### Computed maximum atomic spin moment and maximum gap near the Fermi level for point defects in crystals that contain aluminium

Calculated maximum atomic spin moment and maximum gap near the Fermi level (method PBE, code Quantum ESPRESSO) are tabulated for 10 point defects in crystals that contain aluminium.

| crystal | crystal structure | defect | max. spin moment of an atom (μB) | max. gap near the Fermi level (eV) |
|---|---|---|---|---|
| GaAlN2 | P3m1 | Ga vacancy (site 3 of 3), cell of 47 atoms | 0.5 | 1.0 |
| ScAlGa2N4 | P-42m | Al vacancy, cell of 31 atoms | 0.5 | 1.7 |
| AlInO3 | R32 | In vacancy, cell of 39 atoms | 0.4 | 2.1 |
| AlGaIn2O6 | P-6m2 | P-doped, cell of 30 atoms | 0.3 | 0.5 |
| AlBN2 | – | C-doped, sheet, cell of 32 atoms | 0.3 | 2.1 |
| RbAlF4 | P4/mbm | Cd-doped, cell of 24 atoms | 0.2 | 5.7 |
| La2AlGaO6 | R-3 | Hg-doped, cell of 40 atoms | 0.2 | 3.4 |
| Al2GaInN4 | I-4 | In vacancy, cell of 31 atoms | 0.2 | 0.7 |
| LiAlS2 | P3m1 | Al-on-S antisite (next to 3 Al and 1 Li), cell of 36 atoms | 0.1 | 0.9 |
| AlP | I-4m2 | 6.25% Pb, −0.8% biaxial strain in the (001) plane | 0.1 | 1.0 |

There is no clear relation between maximum gap near the Fermi level and maximum atomic spin moment in this table. Cd-doped RbAlF4 has the largest maximum gap near the Fermi level in the table (5.7 eV), and P-doped AlGaIn2O6 has the smallest maximum gap near the Fermi level (0.5 eV).